We report the density and volume per atom of 16 crystals of two elements, calculated at the r2SCAN level with VASP 6.6.1.

```
crystal	structure	density (g/cm³)	volume per atom (Å³)
CoSi	rock salt	5.827	12.399
Ta2N	P-31m	15.603	13.335
Si3C	Cmcm	2.689	14.863
TiTe	NiAs type	6.824	21.350
Al3Sn	I4/mmm	4.426	18.727
HfCr2	P6_3/mmc	10.767	14.522
Ta7Ni6	R-3m	14.467	14.293
Na3P	ReO3 type	1.010	41.091
Ge3Sn4	C2/m	6.507	25.256
LuAl3	Cu3Au type	5.849	18.162
Ag2Se	P2_12_12_1	8.113	20.107
CuO	Cmce	6.424	10.281
EuPb3	P4/mmm	10.807	29.715
Rh2Sn	Pnma	11.382	15.781
Ta5Ag3	C2/m	14.351	17.766
TiOs2	P6_3/mmc	15.199	15.599
```

For the crystals listed, knowledge of the volume per atom gives little indication of the density. The density of a crystal is the mean atomic mass divided by the volume per atom, and the ratio in u per Å³ is multiplied by 1.6605 to yield g/cm³.